Films that contain silicon, work function, surface energy and density of states near the Fermi level

Here you find 8 films that contain silicon, each with its work function, surface energy and density of states near the Fermi level. These numbers come from r2SCAN calculations run in GPAW.

```
crystal,crystal structure,film,work function (eV),surface energy (J/m²),DOS within 0.2 eV of the Fermi level (states/eV per atom)
FeSi(110),CsCl type,9.7 Å,4.97,1.9,0.374
PtSi(001),Pnma,5.9 Å,4.79,1.6,0.489
PtIrSiGe(100),Pmn2_1,3.6 Å,4.79,1.2,0.441
HfCoNiSi2(010),C2/m,7.4 Å,4.71,2.6,0.917
Si3C(110),Imm2,6.5 Å,4.70,1.6,0.242
TiPtSi2(100),Pmn2_1,6.0 Å,4.58,1.2,0.566
Hf2SiC(100),Imm2,4.6 Å,3.97,1.8,0.650
TiSi(100),Cmmm,3.6 Å,3.76,1.6,0.944
```

The 3 crystals that contain platinum have a mean surface energy of 1.3 J/m², while the others average 1.9 J/m². In this table, the density of states near the Fermi level and the surface energy show no clear relation.